## Computed density and minimum direct gap across crystals that contain tellurium

The table below lists the density and minimum direct gap of 9 crystals that contain tellurium. All values were calculated with r2SCAN+D4 in VASP 6.6.1.

```
crystal,density (g/cm³),minimum direct gap (eV)
Sb2Te2Se (R-3m),6.2,0.2
AgInTe2 (I-42d),5.9,0.6
Zn2Cd2Te3Se (R3m),5.7,1.0
Zn2TeSe (P-4m2),5.5,1.5
Ga2TeSe (P-3m1),5.2,1.0
MgZn3Te4 (P3m1),5.1,1.9
MgCdTe2 (P-4m2),4.8,2.0
Rb3TeF (Pm-3m),4.0,2.8
TeBr2 (rutile),3.7,1.0
```

In the density column, the top value is found for Sb2Te2Se and the bottom value for TeBr2, 6.2 g/cm³ and 3.7 g/cm³ respectively. Crystals with a higher density tend to have a smaller minimum direct gap. The tendency does not hold for MgZn3Te4 compared with TeBr2. With 5.1 g/cm³ its density is higher than the 3.7 g/cm³ of TeBr2, while its minimum direct gap of 1.9 eV is larger than 1.0 eV. Averaged over the 4 crystals that contain selenium, the density is 5.7 g/cm³, and over the remaining ones it is 4.7 g/cm³.